Here are the surface energy, mean nearest-neighbour distance, band gap and ionisation energy I got for 14 films that contain sulfur. All values were calculated in Quantum ESPRESSO with PBE.

| crystal | crystal structure | film | surface energy (J/m²) | mean nearest-neighbour distance (Å) | band gap (eV) | ionisation energy (eV) |
|---|---|---|---|---|---|---|
| OsS2(001) | Pa-3 | 8.5 Å | 1.34 | 2.26 | 0.468 | 4.8 |
| CdS(110) | zinc blende | 8.3 Å | 0.34 | 2.51 | 1.638 | 6.0 |
| Pb4TeS3(100) | C2/m | 14.2 Å | 0.33 | 2.80 | 1.343 | 5.4 |
| Pb3Te2S(10-10) | P-3m1 | 15.6 Å | 0.31 | 3.00 | 0.554 | 4.5 |
| Ge2TeS(010) | Cm | 6.1 Å | 0.29 | 2.51 | 0.819 | 5.0 |
| ZnS(11-20) | wurtzite | 3.8 Å | 0.29 | 2.27 | 3.113 | 6.3 |
| SnS(110) | Pnma | 7.6 Å | 0.28 | 2.60 | 1.101 | 5.2 |
| PbSO3(010) | P2_1/m | 10.8 Å | 0.26 | 1.74 | 3.099 | 6.2 |
| PbS(001) | rock salt | 9.0 Å | 0.24 | 2.90 | 1.002 | 4.5 |
| Zn3Te2S(010) | Cm | 12.6 Å | 0.23 | 2.46 | 1.434 | 5.2 |
| Cd2SeS(11-20) | P3m1 | 4.3 Å | 0.22 | 2.52 | 2.208 | 6.0 |
| SnPb2S3(110) | I4/mmm | 6.0 Å | 0.08 | 2.65 | 1.448 | 4.4 |
| AgPS3(110) | C2/m | 22.6 Å | 0.05 | 2.15 | 1.361 | 5.7 |
| In2S3(0001) | R-3c | 8.9 Å | 0.04 | 2.61 | 1.793 | 6.8 |

There was a general tendency for a higher ionisation energy to go with a larger band gap. One exception was Ge2TeS(010): its ionisation energy was higher than that of SnPb2S3(110) (5.0 eV against 4.4 eV), yet its band gap was smaller (0.819 eV against 1.448 eV). I split the table into the 5 crystals that contain lead and the remainder. The mean ionisation energy was 5.0 eV for the first group and 5.7 eV for the second.